# Results for films that contain germanium: surface energy, ionisation energy and minimum direct gap

The surface energy, ionisation energy and minimum direct gap of 18 films that contain germanium were computed with the unnamed plane-wave code, using r2SCAN, and are shown in the following table.

```
crystal          crystal structure    film  surface energy (J/m²)  ionisation energy (eV)  minimum direct gap (eV)
Mg2Ge(110)            antifluorite  11.2 Å                   0.90                     4.0                    0.523
Zn2GeSnAs4(100)                I-4   8.6 Å                   0.91                     5.1                    0.596
Mg4SiGe(101)                P4/mmm  14.5 Å                   0.66                     3.3                    0.706
Ge3N4(0001)                 P6_3/m   7.8 Å                   2.29                     6.2                    1.189
Ag2GeTeS2(100)                Imm2   8.3 Å                   0.28                     5.6                    1.311
HgGeS(11-20)                  P3m1  10.7 Å                   0.23                     5.4                    1.415
CdGeN2(010)                 Pna2_1  10.3 Å                   1.62                     5.9                    1.463
ZrGeO4(010)                   Cmmm  16.9 Å                   1.29                     7.4                    1.583
MgAg2GeTe4(100)              I-42m   6.3 Å                   0.20                     5.6                    1.680
Al2Ga2GeO8(001)               C2/m   7.6 Å                   1.44                     7.0                    2.015
ZnGeO3(10-11)                  R-3  12.4 Å                   1.54                     7.4                    2.409
GeO2(101)                   rutile   9.7 Å                   1.76                     7.7                    2.531
BaLi2GeS4(100)               I-42m  13.4 Å                   0.49                     6.4                    2.610
SiGeO4(010)                   Cmmm   9.2 Å                   1.36                     7.9                    2.838
MgGeO3(10-11)                  R-3  16.4 Å                   1.82                     6.2                    3.247
SiGeN2O(100)                  P2_1   4.8 Å                   1.79                     7.1                    3.423
HfGeO4(001)                 I4_1/a   5.3 Å                   1.15                     7.7                    4.417
SrGeF6(110)                  Fm-3m  14.9 Å                   0.58                     8.3                    5.730
```

Crystals with a larger minimum direct gap mostly have a higher ionisation energy as well. Compare MgGeO3(10-11) with ZrGeO4(010). The minimum direct gap of MgGeO3(10-11) is larger (3.247 eV against 1.583 eV), while its ionisation energy is lower (6.2 eV against 7.4 eV), contrary to the tendency.